Listed here are 10 molybdenum-doped crystals together with their distance to the site's neighbours, substitution energy and change in volume per atom. The calculations used MACE-MPA-0 as implemented in MACE.

| crystal | crystal structure | defect | mean distance to neighbours (Å) | substitution energy (eV) | change in volume (%) |
|---|---|---|---|---|---|
| ZrN | rock salt | Mo-doped, cell of 32 atoms | 2.30 | 2.9 | -0.824 |
| Nb2Ni | I4/mcm | Mo-doped, cell of 24 atoms | 3.00 | 0.3 | -0.817 |
| Na3SbSeS3 | R3m | Mo-doped, cell of 32 atoms | 2.27 | -0.7 | -1.502 |
| InSb | zinc blende | Mo-doped, cell of 32 atoms | 2.66 | 2.6 | -1.483 |
| VCoSb | half-Heusler | Mo-doped, cell of 24 atoms | 2.50 | 0.9 | 0.272 |
| VIr | P4/mmm | Mo-doped, cell of 32 atoms | 2.71 | 0.5 | 0.688 |
| V2N3 | P-3m1 | Mo-doped, cell of 35 atoms | 2.07 | 1.4 | 1.099 |
| VCu3S4 | P-43m | Mo-doped, cell of 32 atoms | 2.29 | 1.4 | 0.198 |
| NbIr | P4/mmm | Mo-doped, cell of 32 atoms | 2.80 | 0.4 | -0.463 |
| TaRu3 | Cu3Au type | Mo-doped, cell of 32 atoms | 2.73 | 0.7 | -0.461 |

In this table, substitution energy and change in volume per atom show no clear relation. For the 4 entries that contain vanadium, the mean change in volume per atom comes to 0.564 %, while the rest come to -0.925 %. At the top of the range in change in volume per atom stands Mo-doped V2N3 with 1.099 %. At the bottom stands Mo-doped Na3SbSeS3 with -1.502 %.